A look at band gap, density and mean nearest-neighbour distance in crystals of space group Cmcm that contain selenium

None of the values below were measured. The band gap, density and mean nearest-neighbour distance of these 13 crystals of space group Cmcm that contain selenium were calculated with PBE in VASP. The column for mean atomic mass is the exception here: it is read off the formula, not computed.

```json
[
  {"crystal": "CsYCdTe2Se", "band gap (eV)": 1.55, "density (g/cm³)": 5.076, "mean nearest-neighbour distance (Å)": 2.99, "mean atomic mass (u)": 111},
  {"crystal": "RbNaSe", "band gap (eV)": 1.23, "density (g/cm³)": 2.928, "mean nearest-neighbour distance (Å)": 2.98, "mean atomic mass (u)": 62},
  {"crystal": "CsYCdSe3", "band gap (eV)": 2.09, "density (g/cm³)": 4.809, "mean nearest-neighbour distance (Å)": 2.86, "mean atomic mass (u)": 95},
  {"crystal": "CsAuSe", "band gap (eV)": 1.67, "density (g/cm³)": 5.724, "mean nearest-neighbour distance (Å)": 2.86, "mean atomic mass (u)": 136},
  {"crystal": "Ga2Tl2Te3Se", "band gap (eV)": 0.58, "density (g/cm³)": 6.703, "mean nearest-neighbour distance (Å)": 2.79, "mean atomic mass (u)": 126},
  {"crystal": "TaNbSe5", "band gap (eV)": 0.00, "density (g/cm³)": 3.954, "mean nearest-neighbour distance (Å)": 2.45, "mean atomic mass (u)": 96},
  {"crystal": "CuSe", "band gap (eV)": 0.00, "density (g/cm³)": 5.836, "mean nearest-neighbour distance (Å)": 2.38, "mean atomic mass (u)": 71},
  {"crystal": "Zn3Se2S", "band gap (eV)": 0.46, "density (g/cm³)": 3.863, "mean nearest-neighbour distance (Å)": 2.36, "mean atomic mass (u)": 64},
  {"crystal": "Cu3Se2S", "band gap (eV)": 0.00, "density (g/cm³)": 5.522, "mean nearest-neighbour distance (Å)": 2.33, "mean atomic mass (u)": 63},
  {"crystal": "BaNiSeO", "band gap (eV)": 0.00, "density (g/cm³)": 5.888, "mean nearest-neighbour distance (Å)": 2.28, "mean atomic mass (u)": 73},
  {"crystal": "Ni3Se2S", "band gap (eV)": 0.00, "density (g/cm³)": 5.800, "mean nearest-neighbour distance (Å)": 2.23, "mean atomic mass (u)": 61},
  {"crystal": "ZnSeO4", "band gap (eV)": 1.85, "density (g/cm³)": 4.455, "mean nearest-neighbour distance (Å)": 1.73, "mean atomic mass (u)": 35},
  {"crystal": "MgSeO4", "band gap (eV)": 2.88, "density (g/cm³)": 3.637, "mean nearest-neighbour distance (Å)": 1.73, "mean atomic mass (u)": 28}
]
```

By and large, the larger the mean nearest-neighbour distance, the higher the mean atomic mass. RbNaSe and TaNbSe5 go against this tendency. RbNaSe has the larger mean nearest-neighbour distance (2.98 Å against 2.45 Å), yet its mean atomic mass is lower than that of TaNbSe5: 62 u compared with 96 u.

A further case is CsYCdTe2Se set beside CsAuSe. Here the larger mean nearest-neighbour distance belongs to CsYCdTe2Se, 2.99 Å against 2.86 Å, yet CsYCdTe2Se comes out with a mean atomic mass of 111 u, which is lower than the 136 u of CsAuSe. CsYCdTe2Se and RbNaSe have nearly the same mean nearest-neighbour distance, 2.99 Å and 2.98 Å, but clearly different mean atomic masses: 111 u and 62 u.

Calculations of this kind cannot tell whether all of these crystals can actually be made, and some of them exist only on paper.